This table holds the elastic constant C13, density and elastic constant C44 of 7 crystals that contain antimony, calculated with PET-OMAD-S in UPET.

```
crystal     structure  C13 (GPa)  density (g/cm³)  C44 (GPa)
Ga3In2Sb5         R3m      25.36             5.62       19.9
In3Sb2As         P3m1      25.96             5.66       18.0
Ga2In3Sb4P        R3m      26.14             5.51       19.8
Ga6SbAs2P3       P3m1      31.54             4.87       30.4
Ga2In4Sb5N       P3m1      32.43             5.80       17.4
In4SbAs2P       I-42m      42.78             5.47       34.6
Al4SbAs2P       I-42m      50.00             3.61       47.7
```

I get the highest density for Ga2In4Sb5N, at 5.80 g/cm³, and the lowest density for Al4SbAs2P, at 3.61 g/cm³. Sorting by density roughly reverses the order by elastic constant C44, since higher densities tend to come with lower elastic constants C44. One pair that does not fit is Ga3In2Sb5 (density 5.62 g/cm³, elastic constant C44 19.9 GPa) and Ga2In3Sb4P (density 5.51 g/cm³, elastic constant C44 19.8 GPa). The density of Ga3In2Sb5 is higher, and still its elastic constant C44 is higher. The 4 crystals that contain phosphorus have a mean density of 4.87 g/cm³, the others one of 5.69 g/cm³. Ga2In3Sb4P and In4SbAs2P have nearly the same density (5.51 g/cm³ and 5.47 g/cm³) but clearly different elastic constants C44: 19.8 GPa and 34.6 GPa.